# Minimum direct gap, volume per atom, formation energy and density across a set of crystals that contain cerium

For this exercise we calculated the minimum direct gap, volume per atom, formation energy and density of 8 crystals that contain cerium with LDA, using VASP 6.6.1, and collected the results in the table.

```
crystal      structure  minimum direct gap (eV)  volume per atom (Å³)  formation energy (eV/atom)  density (g/cm³)
CeFe4P12          Im-3                      0.5                  13.3                       -0.84             5.40
CeO2            rutile                      2.3                  15.1                       -3.62             6.29
Ce2ZrO6          P-3m1                      1.9                  12.1                       -3.82             7.13
CeO2          I4_1/amd                      1.7                  17.3                       -3.58             5.49
CeTeO     half-Heusler                      0.8                  23.7                       -1.28             6.64
CeSO      half-Heusler                      1.3                  17.8                       -2.37             5.87
CeO2          fluorite                      2.1                  12.9                       -3.84             7.41
CeSeO     half-Heusler                      1.1                  19.7                       -1.97             6.62
```

In most cases, the crystal with the higher formation energy has the smaller minimum direct gap. CeO2 (rutile) and Ce2ZrO6 go against this. The formation energy is higher for CeO2 (rutile) (-3.62 eV/atom) than for Ce2ZrO6 (-3.82 eV/atom), whereas the minimum direct gap of CeO2 (rutile), 2.3 eV, is larger than that of Ce2ZrO6, 1.9 eV. Along CeSO -2.37 eV/atom, CeSeO -1.97 eV/atom, CeTeO -1.28 eV/atom, where a single element is replaced by the next one down its group, the formation energy increases steadily. The formation energy ranges from -3.84 eV/atom for CeO2 (fluorite) to -0.84 eV/atom for CeFe4P12.